Listed below are the density of states near the Fermi level and maximum atomic spin moment of 8 films with (11-20) faces, as calculated with PBE in FLEUR MaX-R8.1. All calculations start from structures relaxed beforehand with PBEsol.

```
crystal	crystal structure	film	DOS within 0.2 eV of the Fermi level (states/eV per atom)	max. spin moment of an atom (μB)
CrB2(11-20)	–	7 Å, Cr at the surface	0.69	0.00
Cr3W2B10(11-20)	–	7 Å, W at the surface	0.66	0.00
NiPt(11-20)	R-3m	8.0 Å	1.63	0.91
NiPd(11-20)	R-3m	8.0 Å	1.58	0.93
CoCu(11-20)	WC type	7.4 Å	1.06	1.81
CoRh(11-20)	R-3m	7.8 Å	1.49	1.94
FeMo2(11-20)	CdI2 type	10.9 Å	0.84	2.45
CrPtTe2(11-20)	P-3m1	8.4 Å	0.71	3.07
```

For these crystals, the density of states near the Fermi level and the maximum atomic spin moment appear to be unrelated.